The table lists the minimum direct gap, elastic constant C12 and effective electron mass of 11 crystals of space group R32. All values were calculated with r2SCAN in the unnamed plane-wave code.

```
crystal  minimum direct gap (eV)  C12 (GPa)  electron mass (mₑ)
ScInO3                       3.8      157.7                 0.4
AlInO3                       3.5      178.7                 0.3
ScGaO3                       4.7      166.5                 0.5
ZnSnO3                       2.0      159.4                 0.2
YTlO3                        1.8      132.7                 0.3
YAlO3                        4.9      160.0                 0.6
ScAlO3                       5.1      165.7                 2.0
YInO3                        3.4      140.5                 0.3
YGaO3                        4.0      154.0                 0.4
GaInS3                       1.1       80.6                 0.1
CdSnO3                       1.3      155.6                 0.2
```

As a rule, a higher elastic constant C12 goes with a larger minimum direct gap in this table. The tendency does not hold for AlInO3 and YAlO3. The elastic constant C12 of AlInO3 is 178.7 GPa, that of YAlO3 is 160.0 GPa. The minimum direct gap of AlInO3 is 3.5 eV, that of YAlO3 is 4.9 eV, so it is smaller for AlInO3.

ZnSnO3 and YGaO3 also depart from the tendency: ZnSnO3 has the higher elastic constant C12 (159.4 GPa against 154.0 GPa), yet its minimum direct gap is smaller (2.0 eV against 4.0 eV). The elastic constant C12 falls steadily in the series YAlO3 160.0 GPa, YGaO3 154.0 GPa, YInO3 140.5 GPa, YTlO3 132.7 GPa. Here one element is replaced by heavier members of its group. The highest elastic constant C12 in the table belongs to AlInO3, at 178.7 GPa. The lowest belongs to GaInS3, at 80.6 GPa.